Calculated ionisation energy, electron affinity and band gap of films that contain oxygen

The table lists the ionisation energy, electron affinity and band gap of 6 films that contain oxygen, calculated with HSE06+D3(BJ) in the unnamed code. Before these calculations, the structures had been relaxed with PBEsol.

\begin{tabular}{lrrrrr}
\hline
crystal & crystal structure & film & ionisation energy (eV) & electron affinity (eV) & band gap (eV) \\
\hline
Li2VAlO4(100) & Pmmn & 10.1 Å & 4.38 & 1.4 & 2.99 \\
BiVO4(100) & P4/nbm & 11.2 Å & 7.79 & 5.0 & 2.80 \\
Gd2O3(0001) & P-3m1 & 17.5 Å & 6.90 & 1.6 & 5.25 \\
ZrTiO4(100) & Pmn2\_1 & 3.9 Å & 8.66 & 2.7 & 5.93 \\
SiO2(10-10) & P3\_121 & 10.0 Å & 9.16 & 3.5 & 5.62 \\
Ag2O(111) & Pn-3m & 13.6 Å & 5.44 & 4.1 & 1.38 \\
\hline
\end{tabular}

As a tendency, a larger band gap goes with a higher ionisation energy. A few crystals may depart from it. The trend does not hold for Li2VAlO4(100) and BiVO4(100). Although Li2VAlO4(100) has the larger band gap, 2.99 eV compared with 2.80 eV, its ionisation energy of 4.38 eV is lower than that of BiVO4(100), 7.79 eV. No crystal in the table has a band gap above that of ZrTiO4(100), which is 5.93 eV, and none has one below that of Ag2O(111), which is 1.38 eV.